## Crystals that contain oxygen, computed minimum direct gaps

Below are minimum direct gaps of 18 crystals that contain oxygen. The values come from PBE calculations run in VASP 6.6.1. These calculations start from structures relaxed with PBEsol. Unlike the other columns, mean atomic mass is fixed by the formula.

<table>
<tr><th>crystal</th><th>structure</th><th>mean atomic mass (u)</th><th>minimum direct gap (eV)</th></tr>
<tr><td>Ag2CO3</td><td>P2_1/m</td><td>46</td><td>1.25</td></tr>
<tr><td>AlInCu2O4</td><td>R-3m</td><td>42</td><td>1.42</td></tr>
<tr><td>Cs2PbO3</td><td>Cmcm</td><td>87</td><td>1.64</td></tr>
<tr><td>NaLaTi2O6</td><td>P4/mmm</td><td>35</td><td>2.19</td></tr>
<tr><td>BaZrGe2O7</td><td>Imma</td><td>44</td><td>2.26</td></tr>
<tr><td>HfSiGe2O8</td><td>Cmm2</td><td>40</td><td>2.31</td></tr>
<tr><td>HfSnPb2O6</td><td>P4/m</td><td>81</td><td>2.40</td></tr>
<tr><td>HfTiO4</td><td>P-4m2</td><td>48</td><td>2.45</td></tr>
<tr><td>BaSrZrTiO6</td><td>P4_2/m</td><td>46</td><td>2.47</td></tr>
<tr><td>HfGeO4</td><td>P-42_1m</td><td>53</td><td>2.50</td></tr>
<tr><td>Sr2ZrTiO6</td><td>I4/m</td><td>41</td><td>2.72</td></tr>
<tr><td>ZrHf2TiO8</td><td>C222</td><td>52</td><td>3.03</td></tr>
<tr><td>Sr2ZrTiO6</td><td>Amm2</td><td>41</td><td>3.16</td></tr>
<tr><td>TiSi3Sn2O12</td><td>P2</td><td>31</td><td>3.49</td></tr>
<tr><td>LaGaO3</td><td>Imma</td><td>51</td><td>3.71</td></tr>
<tr><td>SrHfO3</td><td>Cmcm</td><td>63</td><td>4.07</td></tr>
<tr><td>ZrHfO4</td><td>P-4m2</td><td>56</td><td>4.39</td></tr>
<tr><td>AlHO2</td><td>Pnma</td><td>15</td><td>6.06</td></tr>
</table>

At the top of the minimum direct gap range is AlHO2 with 6.06 eV. At the bottom is Ag2CO3 with 1.25 eV. Sorting by minimum direct gap gives no recognisable pattern in mean atomic mass.